The table lists the band gaps of 10 crystals that contain phosphorus, calculated with SCAN in VASP. The geometries used here came from an earlier relaxation with r2SCAN. The mean atomic mass was derived from the formula rather than computed.

<table>
<tr><th>crystal</th><th>structure</th><th>band gap (eV)</th><th>mean atomic mass (u)</th></tr>
<tr><td>AlB3AsPN2</td><td>Cm</td><td>0.50</td><td>24.2</td></tr>
<tr><td>Al2PN</td><td>Cm</td><td>0.97</td><td>24.7</td></tr>
<tr><td>MgGeP2</td><td>P-4m2</td><td>0.52</td><td>39.7</td></tr>
<tr><td>Al8Sb3P2N3</td><td>P3m1</td><td>0.00</td><td>42.8</td></tr>
<tr><td>Ga2PN</td><td>Cm</td><td>0.22</td><td>46.1</td></tr>
<tr><td>Al2GaInSbP3</td><td>P1</td><td>0.96</td><td>56.6</td></tr>
<tr><td>AlSbAsP</td><td>Cm</td><td>0.00</td><td>63.7</td></tr>
<tr><td>In2PN</td><td>Cm</td><td>0.00</td><td>68.7</td></tr>
<tr><td>In3SbAsP</td><td>Imm2</td><td>0.00</td><td>95.4</td></tr>
<tr><td>In6Bi2Sb3P</td><td>Cm</td><td>0.00</td><td>125.3</td></tr>
</table>

Along Al2PN 0.97 eV, Ga2PN 0.22 eV, In2PN 0.00 eV, with one element stepping down its group, each step lowered the band gap. Where the band gap was larger, the mean atomic mass was usually lower. This did not hold for Al2GaInSbP3 and AlB3AsPN2. Al2GaInSbP3 had a larger band gap (0.96 eV, against 0.50 eV for AlB3AsPN2), and yet its mean atomic mass was higher: 56.6 u against 24.2 u.